Listed here are 10 crystals that contain yttrium with their formation energy and band gap, as calculated with PBE in Quantum ESPRESSO.

| crystal | formation energy (eV/atom) | band gap (eV) |
|---|---|---|
| Y2HfTiO7 (Cm) | −3.438 | 4.298 |
| YGaPbO4 (I4mm) | −2.096 | 1.638 |
| YS (rock salt) | −2.032 | 0.000 |
| Y5GaN6 (Cm) | −1.342 | 1.026 |
| YAlN2 (P-4m2) | −1.194 | 0.826 |
| YAlN2 (P-6m2) | −1.046 | 0.307 |
| Y3Al3Sb2N8 (Pm) | −0.850 | 0.593 |
| YInP2 (R-3m) | −0.704 | 0.000 |
| YSi (rock salt) | −0.476 | 0.000 |
| YGa3N4 (P-6m2) | −0.403 | 0.000 |

On the whole, the band gap is smaller where the formation energy is higher. Compare Y3Al3Sb2N8 and YS. Although the formation energy of Y3Al3Sb2N8 (−0.850 eV/atom) is higher than that of YS (−2.032 eV/atom), the band gap of Y3Al3Sb2N8 (0.593 eV) is larger than that of YS (0.000 eV). Of the crystals listed, YGa3N4 has the highest formation energy, −0.403 eV/atom, and Y2HfTiO7 the lowest, −3.438 eV/atom.

As a rule, PBE underestimates band gaps compared with measurements.